# Calculated minimum optical phonon frequency and volume per atom of crystals of space group Cmm2

Below are 11 crystals of space group Cmm2 with their minimum optical phonon frequency and volume per atom, as calculated using UPET with PET-OMAD-S.

```
crystal      min. optical phonon at Γ (cm⁻¹)  volume per atom (Å³)
GaIn3Sb2P2                              41.1                 28.23
AlGa3Sb2As2                             60.7                 25.64
Ga2In2SbP3                              52.3                 24.67
Si7Ge                                   92.5                 21.44
TiVW2Se8                                27.2                 20.88
TiVW2S8                                 64.1                 17.86
TiTaW2                                  55.3                 16.25
ZrSi3Ge2C2                             −53.2                 16.06
TiNbSiGe                               −30.1                 15.53
TiVSiGe                                −34.8                 14.08
Nb2MoO8                               −272.3                 13.96
```

Crystals with a higher minimum optical phonon frequency mostly have a larger volume per atom as well, though not in every case. Compare TiVW2S8 with GaIn3Sb2P2. The minimum optical phonon frequency of TiVW2S8 is higher (64.1 cm⁻¹ against 41.1 cm⁻¹), yet its volume per atom (17.86 Å³) is smaller than that of GaIn3Sb2P2 (28.23 Å³). The same break in the pattern appears for Si7Ge and AlGa3Sb2As2. Si7Ge's minimum optical phonon frequency is higher, at 92.5 cm⁻¹ against 60.7 cm⁻¹, whereas Si7Ge's volume per atom is smaller, at 21.44 Å³ against 25.64 Å³. At the top of the minimum optical phonon frequency range sits Si7Ge with 92.5 cm⁻¹. At the bottom is Nb2MoO8 with −272.3 cm⁻¹. Negative entries in the phonon frequency table denote imaginary frequencies. Any such entry means the structure is not stable in this form. Some of these crystals exist only on paper, and calculations like these do not tell which ones can be made.